Here are 6 crystals of two elements. We calculated their c/a ratio, band gap and density with r2SCAN+rVV10, using the unnamed code.

\begin{tabular}{lrrr}
\hline
crystal & c/a & band gap (eV) & density (g/cm³) \\
\hline
Bi2Te3 (tetradymite) & 7.142 & 0.68 & 7.6 \\
ScCl3 (R-3) & 2.770 & 4.09 & 2.5 \\
MoS2 (3R-MoS2 type) & 5.853 & 1.02 & 4.9 \\
Sb2Te3 (tetradymite) & 7.217 & 0.27 & 6.3 \\
PtSe2 (2H-MoS2 type) & 3.133 & 0.00 & 9.3 \\
GaS (P6\_3/mmc) & 4.349 & 1.86 & 3.9 \\
\hline
\end{tabular}

For the band gap, the two ends are ScCl3 at 4.09 eV and PtSe2 at 0.00 eV. Now compare the density with the band gap. A higher density mostly comes with a smaller band gap. But look at Bi2Te3 and Sb2Te3. Bi2Te3 has the higher density, 7.6 g/cm³ against 6.3 g/cm³. Yet its band gap is larger: 0.68 eV against 0.27 eV.